### Minimum direct gap and surface energy of films that contain hafnium

In this section I turn to 6 films that contain hafnium. Their minimum direct gap and surface energy, as listed below, come from calculations with r2SCAN that I carried out in the unnamed code.

| crystal | crystal structure | film | minimum direct gap (eV) | surface energy (J/m²) |
|---|---|---|---|---|
| HfSe2(001) | P2_1/c | 9.9 Å | 1.371 | 0.67 |
| HfTe2(001) | Fd-3m | 11.3 Å | 0.299 | 0.40 |
| HfO2(110) | Pca2_1 | 7.2 Å | 4.520 | 1.70 |
| HfSnO4(100) | Cmmm | 13.6 Å | 2.182 | 1.17 |
| HfSiO4(110) | I4_1/amd | 7.0 Å | 4.867 | 1.51 |
| Ba2HfSe4(100) | I4/mmm | 7.7 Å | 1.404 | 0.49 |

By and large, surface energy and minimum direct gap move in the same direction in this table. A counterexample: HfSe2(001) (surface energy 0.67 J/m², minimum direct gap 1.371 eV) and Ba2HfSe4(100) (surface energy 0.49 J/m², minimum direct gap 1.404 eV). The surface energy of HfSe2(001) is higher, yet its minimum direct gap is smaller. The mean surface energy is 1.46 J/m² for the 3 crystals that contain oxygen and 0.52 J/m² for all the others.